Computed distance to the site's neighbours, substitution energy and change in volume per atom for point defects in crystals that contain cadmium

Using UPET 0.3.1, the distance to the site's neighbours, substitution energy and change in volume per atom were calculated at the PET-MAD-S 1.6 level for 8 point defects in crystals that contain cadmium, and the values are summarised in the following table.

```
crystal        crystal structure                                                                 defect  mean distance to neighbours (Å)  substitution energy (eV)  change in volume (%)
CdO                    rock salt                                             Mg-doped, cell of 32 atoms                             2.21                      -2.9                 -1.55
CdHgS2                       R3m                                             Al-doped, cell of 28 atoms                             2.30                      -1.1                 -1.89
HgCdTe2                     P3m1                                             Al-doped, cell of 36 atoms                             2.67                      -0.9                 -0.80
ZrCdCu2                  Heusler                                             Au-doped, cell of 32 atoms                             2.83                      -0.4                  1.44
ZnCd2Hg3Te3S3                 Cm                                             Se-doped, cell of 36 atoms                             2.44                      -0.1                  0.69
CdSiAs2                    I-42d                                             Cu-doped, cell of 32 atoms                             2.43                       0.6                 -1.96
CdTe                          C2  Bi-doped, −1.5% biaxial strain in the (10-10) plane, cell of 24 atoms                             3.08                       1.3                  0.63
ZnCdTe2                      R3m                                             Sb-doped, cell of 28 atoms                             2.68                       1.5                 -0.07
```

Of the crystals considered, Au-doped ZrCdCu2 has the largest change in volume per atom, at 1.44 %, whereas Cu-doped CdSiAs2, at -1.96 %, has the smallest. Crystals with a larger change in volume per atom generally have a larger distance to the site's neighbours as well.

The comparison of Mg-doped CdO with Cu-doped CdSiAs2 runs counter to this trend. Although Mg-doped CdO has the larger change in volume per atom of the two (-1.55 % against -1.96 %), its distance to the site's neighbours is smaller (2.21 Å against 2.43 Å). The 4 crystals that contain tellurium have a mean change in volume per atom of 0.11 %, compared with -0.99 % for the remainder.

The defects are neutral, and their energies are for atoms exchanged with the pure elements.